# Change in volume per atom, distance to the site's neighbours, density of states near the Fermi level and substitution energy of zinc-doped crystals that contain aluminium

The unnamed code was used with r2SCAN for all entries. The table holds change in volume per atom, distance to the site's neighbours, density of states near the Fermi level and substitution energy. It covers 16 zinc-doped crystals that contain aluminium.

<table>
<tr><th>crystal</th><th>crystal structure</th><th>defect</th><th>change in volume (%)</th><th>mean distance to neighbours (Å)</th><th>DOS within 0.4 eV of the Fermi level (states/eV per atom)</th><th>substitution energy (eV)</th></tr>
<tr><td>Al2Ga4PN5</td><td>P3m1</td><td>Zn-doped, cell of 48 atoms</td><td>0.14</td><td>2.05</td><td>0.04</td><td>2.1</td></tr>
<tr><td>Al3Rh2Ru</td><td>P4/mmm</td><td>Zn-doped, cell of 24 atoms</td><td>0.01</td><td>2.59</td><td>0.32</td><td>1.4</td></tr>
<tr><td>AlCo</td><td>CsCl type</td><td>Zn-doped, cell of 32 atoms</td><td>0.03</td><td>2.46</td><td>0.38</td><td>1.1</td></tr>
<tr><td>VAlFe2</td><td>Heusler</td><td>Zn-doped, cell of 32 atoms</td><td>1.18</td><td>2.50</td><td>0.18</td><td>1.1</td></tr>
<tr><td>AlCo2Si2</td><td>P-3m1</td><td>Zn-doped, cell of 45 atoms</td><td>0.05</td><td>2.38</td><td>0.35</td><td>1.0</td></tr>
<tr><td>TaAl5Rh4</td><td>P4/mmm</td><td>Zn-doped, cell of 40 atoms</td><td>-0.05</td><td>2.59</td><td>0.27</td><td>1.0</td></tr>
<tr><td>AlPd</td><td>P2_13</td><td>Zn-doped, cell of 32 atoms</td><td>0.01</td><td>2.63</td><td>0.29</td><td>1.0</td></tr>
<tr><td>AlAs</td><td>NiAs type</td><td>Zn-doped, cell of 36 atoms</td><td>0.15</td><td>2.65</td><td>0.23</td><td>0.9</td></tr>
<tr><td>Al3NiCuPt</td><td>R3m</td><td>Zn-doped, cell of 24 atoms</td><td>-0.13</td><td>2.69</td><td>0.49</td><td>0.7</td></tr>
<tr><td>TiTaAl2</td><td>P4/mmm</td><td>Zn-doped, cell of 32 atoms</td><td>-0.26</td><td>2.84</td><td>0.56</td><td>0.5</td></tr>
<tr><td>Sc9Al3O2</td><td>P-3m1</td><td>Zn-doped, cell of 28 atoms</td><td>-0.39</td><td>3.10</td><td>0.83</td><td>0.4</td></tr>
<tr><td>ThAl2</td><td>cubic Laves</td><td>Zn-doped, cell of 24 atoms</td><td>-0.29</td><td>2.82</td><td>0.76</td><td>0.3</td></tr>
<tr><td>Al12CuRu</td><td>Amm2</td><td>Zn-doped, cell of 56 atoms</td><td>-0.06</td><td>2.83</td><td>0.38</td><td>0.2</td></tr>
<tr><td>Ti2Al2NiCu2Ir</td><td>P-4m2</td><td>Zn-doped, cell of 32 atoms</td><td>0.48</td><td>2.60</td><td>0.52</td><td>0.1</td></tr>
<tr><td>AlAg6Bi</td><td>Pmm2</td><td>Zn-doped, cell of 32 atoms</td><td>-0.16</td><td>2.92</td><td>0.25</td><td>0.1</td></tr>
<tr><td>Li5Al4</td><td>C2/m</td><td>Zn-doped, cell of 72 atoms</td><td>-0.42</td><td>2.90</td><td>0.15</td><td>-0.1</td></tr>
</table>

The top value of the substitution energy belongs to Zn-doped Al2Ga4PN5: 2.1 eV. The bottom value belongs to Zn-doped Li5Al4: -0.1 eV. The distance to the site's neighbours tends to go against the substitution energy. Crystals whose substitution energy is higher mostly have a distance to the site's neighbours that is smaller. Not every pair fits. Zn-doped TiTaAl2 has the higher substitution energy, 0.5 eV compared with 0.1 eV for Zn-doped Ti2Al2NiCu2Ir. Its distance to the site's neighbours, 2.84 Å, is larger than the 2.60 Å of Zn-doped Ti2Al2NiCu2Ir.